This table holds 9 crystals of three elements. Each row gives the density of states near the Fermi level and formation energy, calculated with PBEsol in Quantum ESPRESSO.

```
crystal   structure  DOS within 0.2 eV of the Fermi level (states/eV per atom)  formation energy (eV/atom)
Cu6SeC        P-6m2                                                        0.2                       0.554
AlBSb2          R3m                                                        0.1                       0.326
Ag6AuPd      P4/mmm                                                        0.2                      -0.053
NiAgO4         Amm2                                                        0.5                      -0.061
MnCoB2       P2_1/m                                                        0.6                      -0.451
TiTa2Si6       C222                                                        0.2                      -0.626
Zr2TaC2    P6_3/mmc                                                        0.4                      -0.687
Sc3PbC        Pm-3m                                                        0.5                      -0.759
ZrV2N3       I4/mmm                                                        0.7                      -1.353
```

Crystals with a higher formation energy mostly have a lower density of states near the Fermi level. TiTa2Si6 has a formation energy of -0.626 eV/atom and a density of states near the Fermi level of 0.2 states/eV per atom. NiAgO4 has a higher formation energy, -0.061 eV/atom. Its density of states near the Fermi level, 0.5 states/eV per atom, is nonetheless higher. This pair goes against the trend. MnCoB2 and Zr2TaC2 give one more counterexample. Here MnCoB2 has the higher formation energy: -0.451 eV/atom versus -0.687 eV/atom. But the density of states near the Fermi level of MnCoB2 is 0.6 states/eV per atom, and that value is higher than the 0.4 states/eV per atom of Zr2TaC2. ZrV2N3 shows the lowest formation energy, -1.353 eV/atom. Cu6SeC shows the highest, 0.554 eV/atom.